# Work function and density of states near the Fermi level of films with (110) faces

The table below lists the work function and density of states near the Fermi level of 17 films with (110) faces, all calculated with LDA in CP2K 2026.2. For the crystal structures, a relaxation with another method, PBEsol, was done first.

| crystal | crystal structure | film | work function (eV) | DOS within 0.2 eV of the Fermi level (states/eV per atom) |
|---|---|---|---|---|
| CdCoNiGe(110) | P4mm | 4.0 Å | 4.64 | 1.37 |
| MnNi2Sb(110) | Heusler | 6.3 Å | 4.53 | 0.71 |
| FeNiB(110) | Fmmm | 5.3 Å | 4.64 | 0.72 |
| ZrN(110) | rock salt | 8.0 Å | 3.29 | 0.52 |
| ZrTiN2(110) | P4/mmm | 8.8 Å | 2.79 | 0.43 |
| FeCo(110) | CsCl type | 4.0 Å | 4.55 | 0.80 |
| CrB4(110) | Immm | 7.3 Å | 5.47 | 0.39 |
| LaNi2SiGe(110) | I4mm | 8.2 Å | 4.00 | 0.67 |
| ZrTiSi4(110) | F222 | 6.4 Å | 4.22 | 0.55 |
| MnZn(110) | CsCl type | 10.4 Å | 4.75 | 0.79 |
| MnCo2Si(110) | Heusler | 3.9 Å | 4.53 | 0.90 |
| TiVSi2Ge2(110) | F222 | 10.3 Å | 4.30 | 0.67 |
| Zr2Cu(110) | I4/mmm | 4.5 Å | 4.21 | 1.57 |
| Ti2CuAg(110) | P4mm | 4.5 Å | 4.44 | 1.31 |
| Cr4AlSi(110) | – | 8 Å, Si at the surface | 4.77 | 0.85 |
| TiAl(110) | Pmmm | 4.7 Å | 4.25 | 1.31 |
| CoSi2(110) | fluorite | 9.4 Å | 5.09 | 0.56 |

Of the crystals in the table, CrB4(110) has the largest work function (5.47 eV) and ZrTiN2(110) the smallest work function (2.79 eV). In this table the work function and the density of states near the Fermi level show no clear relation to each other. CdCoNiGe(110) and FeCo(110) have nearly the same work function (4.64 eV and 4.55 eV), but their density of states near the Fermi level differs clearly: 1.37 states/eV per atom against 0.80 states/eV per atom.